### Results for crystals of space group I4_1/a that contain oxygen: density and volume per atom

For 7 crystals of space group I4_1/a that contain oxygen I computed the density and volume per atom with PET-OMAD-S in UPET. The table gives the results. The mean atomic mass requires no calculation beyond the formula itself.

| crystal | density (g/cm³) | mean atomic mass (u) | volume per atom (Å³) |
|---|---|---|---|
| K2Si2O5 | 2.41 | 24 | 16.4 |
| ZrTiO4 | 5.31 | 34 | 10.6 |
| VInO4 | 5.83 | 38 | 10.9 |
| SbAsO4 | 5.90 | 43 | 12.2 |
| AgTcO4 | 5.69 | 45 | 13.1 |
| HfGeO4 | 8.53 | 53 | 10.2 |
| WAsO4 | 7.98 | 54 | 11.2 |

The density ranges from 2.41 g/cm³ for K2Si2O5 to 8.53 g/cm³ for HfGeO4. The mean atomic mass and the density tend to go together: a higher mean atomic mass mostly comes with a higher density. This does not hold for AgTcO4 and VInO4. With 45 u against 38 u, AgTcO4 has the higher mean atomic mass, yet its density is lower: 5.69 g/cm³ against 5.83 g/cm³.